## Table of density and heat capacity at 300 K for crystals that contain indium

Listed are 8 crystals that contain indium with their density and heat capacity at 300 K, all calculated with PBEsol as implemented in VASP 6.6.1.

```json
[
  {"crystal": "InPd3 (I4/mmm)", "density (g/cm³)": 11.51, "isobaric heat capacity at 300 K (J/(K·mol of atoms))": 25.0},
  {"crystal": "Ga3InSb4 (P-4m2)", "density (g/cm³)": 5.60, "isobaric heat capacity at 300 K (J/(K·mol of atoms))": 24.0},
  {"crystal": "AlIn2As3 (Imm2)", "density (g/cm³)": 5.07, "isobaric heat capacity at 300 K (J/(K·mol of atoms))": 23.3},
  {"crystal": "La3InN (Pm-3m)", "density (g/cm³)": 6.98, "isobaric heat capacity at 300 K (J/(K·mol of atoms))": 24.4},
  {"crystal": "Lu3InN (Pm-3m)", "density (g/cm³)": 11.03, "isobaric heat capacity at 300 K (J/(K·mol of atoms))": 23.5},
  {"crystal": "In3As2P (I-4m2)", "density (g/cm³)": 5.33, "isobaric heat capacity at 300 K (J/(K·mol of atoms))": 23.5},
  {"crystal": "In4SbN3 (P-43m)", "density (g/cm³)": 6.67, "isobaric heat capacity at 300 K (J/(K·mol of atoms))": 22.2},
  {"crystal": "Al3InP4 (I-42m)", "density (g/cm³)": 3.08, "isobaric heat capacity at 300 K (J/(K·mol of atoms))": 21.2}
]
```

In general, the heat capacity at 300 K is higher where the density is higher. The tendency does not hold for In4SbN3 and In3As2P. With a higher density (6.67 g/cm³ against 5.33 g/cm³), In4SbN3 still has a lower heat capacity at 300 K (22.2 J/(K·mol of atoms) against 23.5 J/(K·mol of atoms)). InPd3 has the highest density in the table (11.51 g/cm³), and Al3InP4 has the lowest density (3.08 g/cm³).